**C-axis Drude plasma energy and volume per atom: values for crystals that contain tantalum**

The following entries cover 12 crystals that contain tantalum. Their c-axis Drude plasma energy and volume per atom are calculated values, obtained with PBE in VASP.

```
crystal            c-axis Drude plasma energy (eV)  volume per atom (Å³)
Ti2TaRu3 (P4/mmm)                            3.579                  15.0
Zr2TaC3 (P-3m1)                              5.102                  12.4
TaAlCoCu (P4mm)                              2.989                  13.5
Ta2VN3 (P-6)                                 2.718                  10.9
TaAl2Ru3 (P4/mmm)                            4.462                  14.4
TaSiC2 (P-4m2)                               3.754                  12.5
TaC (P-62m)                                  3.182                  12.2
TaVN (P3m1)                                  5.306                  12.2
TaMoSi2 (R-3m)                               5.074                  16.4
Ta2RuN3 (P-62m)                              5.030                  11.2
TaAl2 (P6/mmm)                               5.043                  16.3
HfTaWC3 (I4mm)                               4.134                  11.3
```

No crystal in the table exceeds the c-axis Drude plasma energy of TaVN, which is 5.306 eV, and none falls below that of Ta2VN3, which is 2.718 eV. The values give no sign of a systematic link between the c-axis Drude plasma energy and the volume per atom. Zr2TaC3 and TaAl2 have almost the same c-axis Drude plasma energy (5.102 eV and 5.043 eV), but their volumes per atom differ clearly: 12.4 Å³ against 16.3 Å³.

Densities from PBE are usually slightly too low, as the volumes it gives are a little larger than measured.